Here we collect calculated values of the mean nearest-neighbour distance, formation energy and density for 11 crystals that contain oxygen. Every value comes from PBE+D3(BJ) calculations run in CP2K 2026.2.

```
crystal      structure  mean nearest-neighbour distance (Å)  formation energy (eV/atom)  density (g/cm³)
SrO10           P4/mcc                               1.3989                      -0.410             2.86
BaSrO20           P422                               1.4079                      -0.414             2.99
BaO10           P4/mcc                               1.4162                      -0.420             3.10
SnO2               R32                               1.9603                      -1.135             3.18
As2O3             Fdd2                               1.8272                      -0.983             3.94
KNa2AuO2          I4mm                               2.2099                      -1.118             4.76
LiAgO     half-Heusler                               2.3050                      -0.691             5.76
LaAgSO          P4/nmm                               2.5244                      -2.077             6.64
SrCd3O4          Pm-3m                               2.4323                      -1.502             7.05
CdSnO3              Cm                               2.1087                      -1.234             7.10
GePbO4          I4_1md                               1.9440                      -1.099             7.89
```

The mean nearest-neighbour distance and the formation energy tend to move in opposite directions: a larger mean nearest-neighbour distance mostly goes with a lower formation energy. Compare LiAgO with SnO2. The mean nearest-neighbour distance is 2.3050 Å for LiAgO and 1.9603 Å for SnO2, so LiAgO has the larger mean nearest-neighbour distance, but its formation energy is higher: -0.691 eV/atom against -1.135 eV/atom. For the formation energy, the extremes are SrO10 (-0.410 eV/atom) and LaAgSO (-2.077 eV/atom), the former being the highest and the latter the lowest.